Table of maximum atomic spin moment and surface energy for films that contain manganese

Listed below are the calculated maximum atomic spin moment and surface energy of 11 films that contain manganese. All values come from PBE calculations carried out in the unnamed plane-wave code.

```json
[
  {"crystal": "MnCo2Pd(110)", "crystal structure": "P4mm", "film": "3.9 Å", "max. spin moment of an atom (μB)": 3.742, "surface energy (J/m²)": 1.89},
  {"crystal": "LuMnCoSi2(100)", "crystal structure": "I-4m2", "film": "3.9 Å", "max. spin moment of an atom (μB)": 3.185, "surface energy (J/m²)": 1.84},
  {"crystal": "Mn3Ga2InNi6(10-10)", "crystal structure": "P-3m1", "film": "7.2 Å", "max. spin moment of an atom (μB)": 3.742, "surface energy (J/m²)": 1.64},
  {"crystal": "MnPt3(111)", "crystal structure": "Cu3Au type", "film": "4.5 Å", "max. spin moment of an atom (μB)": 4.036, "surface energy (J/m²)": 1.64},
  {"crystal": "Mn2AlGa(110)", "crystal structure": "Pmmm", "film": "8.7 Å", "max. spin moment of an atom (μB)": 2.936, "surface energy (J/m²)": 1.52},
  {"crystal": "MnZnPd4(010)", "crystal structure": "P2_1/m", "film": "8.3 Å", "max. spin moment of an atom (μB)": 4.080, "surface energy (J/m²)": 1.39},
  {"crystal": "Mn2AlAs(100)", "crystal structure": "P2_1", "film": "4.7 Å", "max. spin moment of an atom (μB)": 3.081, "surface energy (J/m²)": 1.27},
  {"crystal": "Mn2AlSb(001)", "crystal structure": "P2_1", "film": "4.9 Å", "max. spin moment of an atom (μB)": 3.161, "surface energy (J/m²)": 0.92},
  {"crystal": "CaMn5S6(100)", "crystal structure": "C2/m", "film": "16.6 Å", "max. spin moment of an atom (μB)": 4.189, "surface energy (J/m²)": 0.77},
  {"crystal": "Ba2MnO3(001)", "crystal structure": "C2/c", "film": "19.0 Å", "max. spin moment of an atom (μB)": 3.680, "surface energy (J/m²)": 0.59},
  {"crystal": "MnPtTe2(10-10)", "crystal structure": "P-3m1", "film": "11.1 Å", "max. spin moment of an atom (μB)": 4.177, "surface energy (J/m²)": 0.24}
]
```

The maximum atomic spin moment and the surface energy show no clear relation in this table.